## Computed band gaps, crystals of space group P1 that contain oxygen

For 7 crystals of space group P1 that contain oxygen, the table gives the band gaps as calculated with PBEsol in CP2K. A relaxation with r2SCAN provides the crystal structures for these calculations. The mean atomic mass needs no calculation, since the formula fixes it. As a rule, PBEsol underestimates band gaps compared with measurement.

| crystal | mean atomic mass (u) | band gap (eV) |
|---|---|---|
| AlIn5WO12 | 51.4 | 2.1 |
| Rb8SiGeO8 | 50.7 | 2.4 |
| Zr3HfO8 | 48.3 | 3.8 |
| TaNb5O15 | 42.2 | 2.6 |
| Al4In2WO12 | 37.5 | 2.9 |
| ZrSi3Ge2O12 | 28.5 | 4.4 |
| Li4AlGa3O8 | 24.5 | 3.6 |

In most cases, a higher mean atomic mass goes together with a smaller band gap. The tendency does not hold for Zr3HfO8 and Al4In2WO12. With 48.3 u against 37.5 u, Zr3HfO8 has the higher mean atomic mass, yet its band gap (3.8 eV) is larger than that of Al4In2WO12 (2.9 eV). The table places ZrSi3Ge2O12 at one end of the band gap range, with 4.4 eV, and AlIn5WO12 at the other, with 2.1 eV.